Selected point defects in crystals that contain tungsten: calculated defect formation energy, maximum shift of a host atom and outward shift of the neighbours

Listed below are 12 point defects in crystals that contain tungsten with their defect formation energy, maximum shift of a host atom and outward shift of the neighbours. All values were computed with PET-OMat-S using UPET.

| crystal | crystal structure | defect | defect formation energy (eV) | max. shift of a host atom (Å) | mean outward shift of neighbours (Å) |
|---|---|---|---|---|---|
| W3TeS5 | – | W vacancy (next to 5 S and 1 Te), sheet, cell of 26 atoms | 5.0 | 0.164 | -0.005 |
| WSe2 | – | Se-on-W antisite, sheet, cell of 36 atoms | 5.1 | 0.193 | 0.133 |
| WMo3Si8 | C2/m | Si vacancy (site 4 of 4), cell of 35 atoms | 2.1 | 0.114 | -0.008 |
| NbW2MoSi8 | P2/m | Si vacancy (next to 2 Nb, 5 Si and 3 W), cell of 23 atoms | 2.6 | 0.083 | -0.006 |
| WMoSi2Ge2 | C2/m | W-on-Mo antisite, cell of 36 atoms | 0.5 | 0.004 | 0.002 |
| WMoN2 | P3m1 | N vacancy (site 4 of 4), cell of 31 atoms | 1.4 | 0.061 | -0.033 |
| VWMoSi6 | Fmm2 | Si vacancy (next to 1 Mo, 5 Si, 3 V and 1 W), cell of 26 atoms | 2.7 | 0.105 | 0.010 |
| TiW7 | P2/m | Ti-on-W antisite (site 2 of 4), cell of 32 atoms | 0.0 | 0.025 | 0.014 |
| TaWMo | I4mm | Mo-on-W antisite, cell of 27 atoms | -0.1 | 0.005 | -0.004 |
| TaW2Mo2N5 | P3m1 | W vacancy (site 1 of 2), cell of 39 atoms | -1.3 | 0.167 | 0.033 |
| TiAl6W | C2/m | Al vacancy (next to 8 Al, 3 Ti and 1 W), cell of 23 atoms | 1.9 | 0.134 | -0.038 |
| W2MoSi5Ge | Cm | Ge-on-Si antisite (next to 1 Mo, 5 Si and 4 W), cell of 27 atoms | 0.7 | 0.030 | 0.022 |

Of the crystals listed, the Se-on-W antisite in WSe2 has the largest outward shift of the neighbours (0.133 Å) and the Al vacancy in TiAl6W the smallest (-0.038 Å). No trend linking outward shift of the neighbours to defect formation energy is evident in the data.

Each defect is neutral, and its energy counts the exchanged atoms against the pure elements.